## Calculated minimum direct gaps of crystals that contain tungsten

This table gives calculated minimum direct gaps for 9 crystals that contain tungsten. The method is r2SCAN+rVV10, and the program is the unnamed code. The geometries are those obtained by relaxing each crystal with rVV10. No calculation enters the mean atomic mass, which is fixed by the formula of each crystal.

| crystal | structure | mean atomic mass (u) | minimum direct gap (eV) |
|---|---|---|---|
| W2TeSe3 | P-3m1 | 122 | 1.3 |
| WMo3Te8 | P-6m2 | 124 | 0.9 |
| W3MoTeSe7 | Cm | 111 | 1.3 |
| WMo3Te8 | Imm2 | 124 | 1.0 |
| WMoO6 | Pmc2_1 | 47 | 2.7 |
| WMoTe4 | Pmmn | 132 | 0.9 |
| WMo3O12 | Pm | 41 | 2.6 |
| Cr3WO12 | Pm | 33 | 1.5 |
| WMo3Te6Se2 | Imm2 | 116 | 0.8 |

There is a tendency for the minimum direct gap to be smaller in crystals whose mean atomic mass is higher. Compare WMo3Te8 (Imm2) with WMo3Te6Se2: a higher mean atomic mass for WMo3Te8 (Imm2) (124 u against 116 u) comes with a larger minimum direct gap (1.0 eV against 0.8 eV). Averaged over the 6 crystals that contain tellurium, the minimum direct gap is 1.0 eV. For the remaining crystals it is 2.3 eV. The minimum direct gap ranges from 0.8 eV for WMo3Te6Se2 to 2.7 eV for WMoO6.